### Table of distance to the site's neighbours and maximum gap near the Fermi level for chlorine-doped crystals

Each row gives the distance to the site's neighbours and maximum gap near the Fermi level of one of 9 chlorine-doped crystals, as calculated with PBE+D3(BJ) in VASP.

```
crystal,crystal structure,defect,mean distance to neighbours (Å),max. gap near the Fermi level (eV)
GaInSeS,Cm,"Cl-doped, cell of 36 atoms",2.761,0.74
HfSnO4,P-3m1,"Cl-doped, cell of 24 atoms",2.684,1.95
HgS,P3_221,"Cl-doped, cell of 24 atoms",2.674,0.75
HfS2,CdI2 type,"Cl-doped, cell of 27 atoms",2.663,0.99
W4SeS7,Cm,"Cl-doped, cell of 24 atoms",2.524,0.65
MoTeSe,P-6m2,"Cl-doped, cell of 24 atoms",2.503,0.36
MoSeS,P-3m1,"Cl-doped, cell of 24 atoms",2.490,0.46
Mo2SeS3,Pmm2,"Cl-doped, cell of 24 atoms",2.483,0.56
Mo4Se7S,P3m1,"Cl-doped, cell of 36 atoms",2.480,0.60
```

Where the maximum gap near the Fermi level is larger, the distance to the site's neighbours is mostly larger too. Cl-doped Mo4Se7S and Cl-doped MoTeSe do not fit. The maximum gap near the Fermi level is larger for Cl-doped Mo4Se7S (0.60 eV against 0.36 eV), while the distance to the site's neighbours of Cl-doped Mo4Se7S is smaller (2.480 Å against 2.503 Å). One more exception: for Cl-doped HfS2 the maximum gap near the Fermi level is larger than for Cl-doped GaInSeS, 0.99 eV compared with 0.74 eV, but the distance to the site's neighbours is smaller, 2.663 Å compared with 2.761 Å. The 6 crystals that contain selenium have a mean maximum gap near the Fermi level of 0.56 eV, the others one of 1.23 eV.